Computed mean nearest-neighbour distance and surface energy for films that contain gold

Listed below are 18 films that contain gold with their mean nearest-neighbour distance and surface energy, each worked out in UPET 0.3.1 with PET-MAD-S 1.6.

| crystal | crystal structure | film | mean nearest-neighbour distance (Å) | surface energy (J/m²) |
|---|---|---|---|---|
| Nb8Au(101) | I4/mmm | 9.5 Å | 2.712 | 2.37 |
| InAu2Bi(11-20) | P-6m2 | 4.4 Å | 2.784 | 0.58 |
| Li2Mg4CoAu(11-20) | R-3m | 11.3 Å | 2.673 | 1.01 |
| InAuTe2(11-20) | P3m1 | 6.8 Å | 2.732 | 0.21 |
| CuAuSn2(001) | Pnnm | 8.7 Å | 2.676 | 0.86 |
| Ba2AuPtAs2(11-20) | P-6m2 | 4.4 Å | 2.668 | 0.66 |
| Mg5Au(10-10) | R32 | 7.7 Å | 2.778 | 0.71 |
| LiGaAu(110) | half-Heusler | 14.9 Å | 2.571 | 0.63 |
| CuAu2(0001) | P-3m1 | 20.1 Å | 2.657 | 0.68 |
| AgAu2Sn(001) | Cmcm | 4.9 Å | 2.865 | 0.58 |
| Hf2Au(110) | I4/mmm | 11.3 Å | 2.911 | 2.09 |
| Ag3Au(0001) | P6_3/mmc | 11.8 Å | 2.902 | 0.90 |
| K2Au3(100) | Immm | 9.7 Å | 2.964 | 0.40 |
| Cu2AgAuSn2(100) | I4mm | 6.2 Å | 2.643 | 0.86 |
| Nb3Au2(001) | I4/mmm | 15.1 Å | 2.840 | 1.47 |
| CuAuSb2(10-10) | P-3m1 | 11.3 Å | 2.655 | 0.38 |
| CuAuSn8(010) | C222 | 11.8 Å | 2.751 | 0.36 |
| AuPdSn2(11-20) | P-3m1 | 6.2 Å | 2.708 | 0.88 |

Looking down the surface energy column, the largest value belongs to Nb8Au(101) (2.37 J/m²) and the smallest to InAuTe2(11-20) (0.21 J/m²). Sorting by surface energy leaves the mean nearest-neighbour distance scattered without a clear pattern.